# Data set: crystals that contain fluorine and their minimum direct gap and effective electron mass

The minimum direct gap and effective electron mass of 11 crystals that contain fluorine are given below. These values come from calculations with rVV10 in VASP 6.6.1.

| crystal | minimum direct gap (eV) | electron mass (mₑ) |
|---|---|---|
| C5F4 (P2_1/c) | 2.901 | 6.6 |
| H3C8NOF2 (P2_1/c) | 0.917 | 4.1 |
| PH2SeC8F3 (P-1) | 1.409 | 3.7 |
| HfTiN2F2 (P-4m2) | 2.300 | 3.1 |
| SiH22C16Br6N2F2 (P-1) | 2.024 | 2.2 |
| H3CF (P2_1/c) | 6.754 | 1.1 |
| MoAsF (R3m) | 1.287 | 1.0 |
| Y2PF3 (Cmmm) | 0.808 | 0.8 |
| CF4 (C2/c) | 9.049 | 0.7 |
| SnF4 (C2/c) | 2.718 | 0.5 |
| HfSnN2F2 (P-4m2) | 1.492 | 0.3 |

Does the effective electron mass follow the minimum direct gap? For these crystals, no clear pattern emerges. For CF4 the minimum direct gap is 9.049 eV, the largest value in the table. For Y2PF3 it is 0.808 eV, the smallest value.